# Point defects in crystals that contain oxygen: change in volume per atom, distance to the site's neighbours and maximum gap near the Fermi level

We calculated the change in volume per atom, distance to the site's neighbours and maximum gap near the Fermi level of 11 point defects in crystals that contain oxygen. The method was PBEsol, and the program was the unnamed code.

```
crystal  crystal structure                      defect  change in volume (%)  mean distance to neighbours (Å)  max. gap near the Fermi level (eV)
GaInO3            P6_3/mmc  As-doped, cell of 30 atoms                  5.96                             2.47                                 0.4
Gd2O3                P-3m1   Y-doped, cell of 30 atoms                 -0.37                             2.36                                 3.0
Al2O3                 R-3c                    4.17% Br                  7.07                             2.29                                 5.0
HfO2                P2_1/c                      25% Cd                  4.11                             2.28                                 3.9
ZrSiO4            I4_1/amd                    12.5% Sc                  0.03                             2.22                                 4.7
SrTiO3                Amm2  Bi-doped, cell of 30 atoms                  6.37                             2.15                                 0.9
TiO2                P6_222  Er-doped, cell of 27 atoms                  3.98                             2.04                                 2.8
GeO2                rutile                    12.5% Se                  3.16                             2.00                                 1.6
SiO2                    C2                      25% Sb                  3.20                             1.98                                 3.3
LaVO4             I4_1/amd                       25% W                  1.77                             1.79                                 3.0
MgO2                  Pa-3                     3.12% B                  1.79                             1.27                                 2.1
```

Knowing the maximum gap near the Fermi level of a crystal in this table does not help predict its change in volume per atom. Of all crystals listed, Al2O3 with 4.17% Br has the largest maximum gap near the Fermi level (5.0 eV). As-doped GaInO3 has the smallest maximum gap near the Fermi level (0.4 eV).